## Calculated values of volume per atom and net spin moment per atom for crystals of three elements

The table below lists 11 crystals of three elements together with their volume per atom and net spin moment per atom, all of which were calculated with PBE in VASP 6.6.1.

```
crystal     structure  volume per atom (Å³)  net moment per atom (μB)
Cr2CoPb       Heusler                 15.89                       1.9
Fe21Ge6Pb2      Fm-3m                 13.96                       1.7
MnFe2O4        spinel                 10.77                       0.7
FeNi3Si2        P-3m1                 10.96                       0.2
FeRe13B6         P3m1                 11.92                       0.1
TaFeAs           Pnma                 14.00                       0.0
MnCu2Rh2       P4/mmm                 13.18                       0.0
NiB3C          P2_1/c                  7.83                       0.0
V5Ni4Si4         I4/m                 12.43                       0.0
SrIn3Ni3         Pmmn                 19.64                       0.0
Nb3Ni4B7         Cmcm                  9.46                       0.0
```

No clear trend emerges when the volume per atom is set against the net spin moment per atom for the crystals listed here. The volume per atom ranges from 7.83 Å³ for NiB3C up to 19.64 Å³ for SrIn3Ni3, so these two crystals mark the smallest and the largest volume per atom in the table. Averaged over the 3 crystals that contain boron, the volume per atom comes to 9.74 Å³. The remaining crystals give a mean of 13.85 Å³.